This table holds calculated effective hole mass, effective electron mass and formation energy for 7 crystals that contain tellurium. The method was PBE+D3(BJ), and the program was GPAW. The mean atomic masses are fixed by the formulas and were not calculated.

| crystal | hole mass (mₑ) | electron mass (mₑ) | formation energy (eV/atom) | mean atomic mass (u) |
|---|---|---|---|---|
| Ga4TeSeS2 (P3m1) | 0.25 | 0.1 | -0.542 | 68.70 |
| Ga2In2TeS3 (Cm) | 0.33 | 0.2 | -0.534 | 74.11 |
| Ga6TeSe5 (Cm) | 0.19 | 0.1 | -0.515 | 78.40 |
| Hf3TeS5 (R3) | 0.40 | 0.5 | -1.542 | 91.49 |
| LaAlTe3 (P3m1) | 0.52 | 0.2 | -0.827 | 109.74 |
| In6Te5S (Cm) | 0.21 | 0.1 | -0.312 | 113.25 |
| BiTeCl (P6_3mc) | 0.69 | 0.2 | -0.635 | 124.01 |

Crystals with a larger effective electron mass mostly have a lower formation energy. Ga2In2TeS3 and Ga4TeSeS2 go against this tendency. The effective electron mass of Ga2In2TeS3 is 0.2 mₑ and that of Ga4TeSeS2 is 0.1 mₑ, but the formation energy of Ga2In2TeS3, -0.534 eV/atom, is higher than that of Ga4TeSeS2, -0.542 eV/atom. Of all entries, In6Te5S has the highest formation energy (-0.312 eV/atom) and Hf3TeS5 the lowest (-1.542 eV/atom).